These 7 crystals of space group P4/mmm are listed with their Fermi velocity and shear modulus, which we calculated with PBEsol in Quantum ESPRESSO.

| crystal | mean Fermi velocity (×10⁵ m/s) | shear modulus (GPa) |
|---|---|---|
| TiNbAsC | 5.523 | 108.58 |
| TiAl2Pt | 3.713 | 63.30 |
| TiWC2 | 7.129 | 233.16 |
| TaMo3 | 6.821 | 117.03 |
| Pb2SbF | 5.454 | 21.82 |
| PtWMo2 | 6.059 | 131.23 |
| CdCoO2 | 1.051 | 37.89 |

On the whole, the crystals with a higher Fermi velocity are also the ones with a higher shear modulus. The trend fails for TaMo3 and PtWMo2. TaMo3 leads in Fermi velocity, 6.821 ×10⁵ m/s to 6.059 ×10⁵ m/s, and yet its shear modulus of 117.03 GPa is lower than the 131.23 GPa of PtWMo2. The shear modulus spans from Pb2SbF, at 21.82 GPa, to TiWC2, at 233.16 GPa.